## Calcium-doped crystals: calculated gap between filled and empty levels and substitution energy

We report the gap between filled and empty levels and substitution energy of 11 calcium-doped crystals, calculated at the r2SCAN level with the unnamed plane-wave code.

```
crystal,crystal structure,defect,gap between filled and empty levels (eV),substitution energy (eV)
SrCl2,fluorite,"Ca-doped, cell of 48 atoms",5.87,0.5
ScTlS2,P6_3/mmc,"Ca-doped, cell of 32 atoms",0.00,-1.9
KMgP,Cmme,"Ca-doped, −4.5% biaxial strain in the (110) plane, cell of 24 atoms",0.00,0.9
MgSe,zinc blende,"Ca-doped, cell of 54 atoms",3.31,-0.8
YTaO4,P2/c,"Ca-doped, cell of 24 atoms",0.00,4.5
ZnS,P6_3mc,"Ca-doped, cell of 32 atoms",2.65,-1.5
CdS,rock salt,"Ca-doped, cell of 32 atoms",0.72,-3.4
Cu2ZnSnS4,I-4,"Ca-doped, cell of 32 atoms",0.00,-1.9
MgSnAsP,I2_12_12_1,"Ca-doped, cell of 40 atoms",1.36,-0.4
Ga2O3,C2/m,"Ca-doped, cell of 30 atoms",0.00,1.2
BaY2O4,spinel,"Ca-doped, cell of 56 atoms",3.96,-0.5
```

For the crystals listed, knowledge of the substitution energy gives little indication of the gap between filled and empty levels.

All defects are treated as neutral, and their energies refer to atoms exchanged with the pure elements.